Computed values for crystals of the WC type: lattice parameter c and minimum optical phonon frequency

For 10 crystals of the WC type I ran MACE-MPA-0 calculations in MACE 0.3.16. The table shows the resulting lattice parameter c and minimum optical phonon frequency.

```
crystal	c (Å)	min. optical phonon at Γ (cm⁻¹)
ErLu	5.511	59.05
AgRu	4.817	86.19
NbCu	4.640	75.63
CoAg	4.598	82.49
TiCu	4.597	116.45
TiV	4.533	-82.93
MnFe	3.995	122.57
ZrTe	3.865	174.53
MoSb	3.521	208.41
TaN	2.835	420.70
```

Of all the entries, TaN comes out with the highest minimum optical phonon frequency (420.70 cm⁻¹), while the lowest minimum optical phonon frequency belongs to TiV (−82.93 cm⁻¹). As a rough trend, the entries with a larger lattice parameter c have a lower minimum optical phonon frequency. It doesn't hold for every pair. For AgRu I get a lattice parameter c of 4.817 Å and a minimum optical phonon frequency of 86.19 cm⁻¹, for TiV a lattice parameter c of 4.533 Å and a minimum optical phonon frequency of −82.93 cm⁻¹, so AgRu has the larger lattice parameter c but its minimum optical phonon frequency is higher. A negative frequency in this table stands for an imaginary one. Where I see one, I read it as a sign that the structure is not stable as it is.